I calculated the shear modulus, longitudinal speed of sound, bulk modulus and formation energy of 15 crystals that contain antimony with PBE, using GPAW 26.7.0, and the table lists the results.

| crystal | structure | shear modulus (GPa) | longitudinal speed of sound (km/s) | bulk modulus (GPa) | formation energy (eV/atom) |
|---|---|---|---|---|---|
| K2NbSbO6 | Fm-3m | 114 | 7.9 | 161.4 | -2.04 |
| PbSbAsO6 | P312 | 47 | 5.0 | 101.6 | -1.30 |
| Al4SbAsP2 | Cm | 39 | 6.1 | 67.8 | -0.43 |
| Al4SbAs3 | P-43m | 36 | 5.4 | 61.9 | -0.38 |
| Al3SbAs2 | I-4m2 | 35 | 5.3 | 60.4 | -0.35 |
| Al2InSbAs2 | I-4m2 | 31 | 4.7 | 54.5 | -0.28 |
| GaAlSb2 | P3m1 | 28 | 4.3 | 47.7 | -0.16 |
| In4SbP3 | Amm2 | 27 | 4.2 | 50.6 | -0.18 |
| AlGaInSb3 | Imm2 | 25 | 3.9 | 42.8 | -0.15 |
| InAlSb2 | P-4m2 | 24 | 4.0 | 43.9 | -0.15 |
| InAlSb2 | R3m | 24 | 3.9 | 43.4 | -0.14 |
| KSbS2 | R-3m | 24 | 4.5 | 40.0 | -0.70 |
| LiMgSb | half-Heusler | 17 | 4.0 | 39.9 | -0.37 |
| K2Sn2SbP | P3m1 | 15 | 3.4 | 24.0 | -0.33 |
| Na4VSbAs4 | I222 | 9 | 3.4 | 25.9 | -0.34 |

I see a general tendency for the bulk modulus to be higher in crystals whose shear modulus is higher. The tendency does not hold for AlGaInSb3 and InAlSb2 (P-4m2): with 25 GPa the shear modulus of AlGaInSb3 is higher than the 24 GPa of InAlSb2 (P-4m2), while the bulk modulus of AlGaInSb3, 42.8 GPa, is lower than that of InAlSb2 (P-4m2), 43.9 GPa.